Calculated with LDA in PySCF 2.15.1, the Fermi velocity and density of states near the Fermi level of 6 crystals of space group P3m1 are collected in the table below. Structures used here had been relaxed beforehand with PBE. Unlike the other columns, the mean atomic mass is taken from the formula rather than calculated.

| crystal | mean Fermi velocity (×10⁵ m/s) | mean atomic mass (u) | DOS within 0.2 eV of the Fermi level (states/eV per atom) |
|---|---|---|---|
| SiSn2C | 3.7 | 69.38 | 0.2 |
| CdHgAsCl | 3.1 | 105.84 | 0.2 |
| GaBBi2 | 4.5 | 124.62 | 0.2 |
| SiSn2Pb | 4.3 | 118.18 | 0.2 |
| GeSn2Pb | 4.1 | 129.31 | 0.2 |
| PdPtBiSb | 6.9 | 158.06 | 0.6 |

Fermi velocity ranges from 3.1 ×10⁵ m/s for CdHgAsCl up to 6.9 ×10⁵ m/s for PdPtBiSb. By and large, Fermi velocity increases along with mean atomic mass across these crystals. One exception: CdHgAsCl has the higher mean atomic mass (105.84 u against 69.38 u for SiSn2C), yet its Fermi velocity (3.1 ×10⁵ m/s) is lower than that of SiSn2C (3.7 ×10⁵ m/s).